### Table of Fermi velocity and density of states near the Fermi level for crystals of space group R3m

The table below gives the Fermi velocity and density of states near the Fermi level of 16 crystals of space group R3m, calculated with LDA in VASP 6.6.1. Before these calculations, the structures had been relaxed with PBE, which is not the method used for the values here. The mean atomic mass in the table is not a calculated result. It follows directly from the chemical formula.

\begin{tabular}{lrrr}
\hline
crystal & mean Fermi velocity (×10⁵ m/s) & DOS within 0.2 eV of the Fermi level (states/eV per atom) & mean atomic mass (u) \\
\hline
MnCrTe2 & 2.38 & 0.874 & 90.5 \\
VNiF & 2.44 & 1.013 & 42.9 \\
NbVSiC & 3.43 & 0.920 & 46.0 \\
HfNbSiC & 3.43 & 0.698 & 77.9 \\
TaVSiC & 3.45 & 0.910 & 68.0 \\
ZrTaSiC & 3.98 & 0.643 & 78.1 \\
TiNbSiC & 4.04 & 0.620 & 45.2 \\
HgSiSb2 & 4.40 & 0.356 & 118.0 \\
ZnSiSb2 & 4.63 & 0.233 & 84.2 \\
HgRuBiP & 4.75 & 0.610 & 135.4 \\
TaNbSiC & 4.92 & 0.680 & 78.5 \\
MgRhP2 & 4.93 & 0.537 & 47.3 \\
CdRuSbP & 6.19 & 0.540 & 91.6 \\
SiGe2Pb & 6.24 & 0.164 & 95.1 \\
HfTiCN & 6.37 & 0.311 & 63.1 \\
HfNbCN & 6.58 & 0.337 & 74.4 \\
\hline
\end{tabular}

- Of all the crystals listed, HfNbCN has the highest Fermi velocity (6.58 ×10⁵ m/s) and MnCrTe2 the lowest (2.38 ×10⁵ m/s).
- A higher Fermi velocity usually goes with a lower density of states near the Fermi level in this table. This is a tendency, and it has exceptions.
- The tendency does not hold everywhere. Take CdRuSbP and ZnSiSb2: CdRuSbP has the higher Fermi velocity, 6.19 ×10⁵ m/s against 4.63 ×10⁵ m/s, but its density of states near the Fermi level of 0.540 states/eV per atom is higher than the 0.233 states/eV per atom of ZnSiSb2.
- Averaged over the 3 crystals that contain vanadium, the Fermi velocity is 3.11 ×10⁵ m/s, compared with 4.83 ×10⁵ m/s for the remaining ones.